The table below lists the formation energies of 9 crystals of space group C222, calculated with PBE in GPAW. The mean atomic mass listed in the table is not a result of the calculations but follows directly from the chemical formula.

| crystal | mean atomic mass (u) | formation energy (eV/atom) |
|---|---|---|
| Sn2Te6C | 112.78 | 0.42 |
| Hg3Te2Se | 155.99 | −0.12 |
| Zn3Te2Se | 88.39 | −0.38 |
| Ta3Si4Ge2 | 88.94 | −0.38 |
| Cd3Te2Se | 111.90 | −0.40 |
| Ta2MoSi6 | 69.60 | −0.45 |
| Ti2CrSi6 | 35.14 | −0.45 |
| Ti3WO8 | 37.95 | −2.69 |
| ZrHf2NbO8 | 55.76 | −3.18 |

Of the crystals in the table, Sn2Te6C has the highest formation energy (0.42 eV/atom) and ZrHf2NbO8 the lowest (−3.18 eV/atom). The formation energy and the mean atomic mass tend to increase together: crystals with a higher formation energy mostly show a higher mean atomic mass.

The tendency does not hold for Ti2CrSi6 and ZrHf2NbO8. The formation energy is −0.45 eV/atom for Ti2CrSi6 and −3.18 eV/atom for ZrHf2NbO8, but the mean atomic mass of Ti2CrSi6, 35.14 u, is lower than the 55.76 u of ZrHf2NbO8. The formation energy does not vary monotonically along Zn3Te2Se −0.38 eV/atom, Cd3Te2Se −0.40 eV/atom, Hg3Te2Se −0.12 eV/atom, although only one element descends a group in this series. Separating the 4 crystals that contain tellurium from the remainder gives mean values of the formation energy of −0.12 eV/atom and −1.43 eV/atom, respectively.